Calculated values: distance to the site's neighbours, change in volume per atom and density of states near the Fermi level of bismuth-doped crystals

This table covers 10 bismuth-doped crystals. Their distance to the site's neighbours, change in volume per atom and density of states near the Fermi level were obtained from calculations with PBEsol in VASP 6.6.1.

| crystal | crystal structure | defect | mean distance to neighbours (Å) | change in volume (%) | DOS within 0.4 eV of the Fermi level (states/eV per atom) |
|---|---|---|---|---|---|
| PtRhO4 | Cmmm | Bi-doped, cell of 24 atoms | 2.1275 | 5.1 | 0.5 |
| HfSi2 | Cmcm | Bi-doped, cell of 30 atoms | 2.8272 | 2.9 | 0.3 |
| ZrHfTiN3 | P3m1 | Bi-doped, cell of 24 atoms | 2.3408 | 5.4 | 0.4 |
| Ta6Ni16Si7 | Fm-3m | Bi-doped, cell of 29 atoms | 2.4267 | 4.0 | 0.7 |
| HfTiCN | I-4m2 | Bi-doped, cell of 32 atoms | 2.3891 | 3.7 | 0.3 |
| WN | P6_3mc | Bi-doped, cell of 32 atoms | 2.4085 | 3.5 | 0.4 |
| Pd2Si | antifluorite | Bi-doped, cell of 24 atoms | 2.6915 | 4.8 | 0.5 |
| ZrN | NiAs type | Bi-doped, cell of 36 atoms | 2.4535 | 2.0 | 0.3 |
| TaWMoN3 | R3 | Bi-doped, cell of 24 atoms | 2.4089 | 4.9 | 0.4 |
| Cd4TeSe3 | P4/mmm | Bi-doped, cell of 32 atoms | 2.9419 | 0.5 | 0.3 |

- Of all entries, the largest distance to the site's neighbours belongs to Bi-doped Cd4TeSe3 (2.9419 Å) and the smallest distance to the site's neighbours to Bi-doped PtRhO4 (2.1275 Å).
- On the whole, the distance to the site's neighbours falls as the change in volume per atom rises, though the trend admits exceptions.
- Bi-doped Pd2Si has a larger change in volume per atom than Bi-doped WN (4.8 % against 3.5 %), yet its distance to the site's neighbours is larger, at 2.6915 Å against 2.4085 Å.
- A mean distance to the site's neighbours of 2.6485 Å applies to the 3 crystals that contain silicon, while the rest average 2.4386 Å.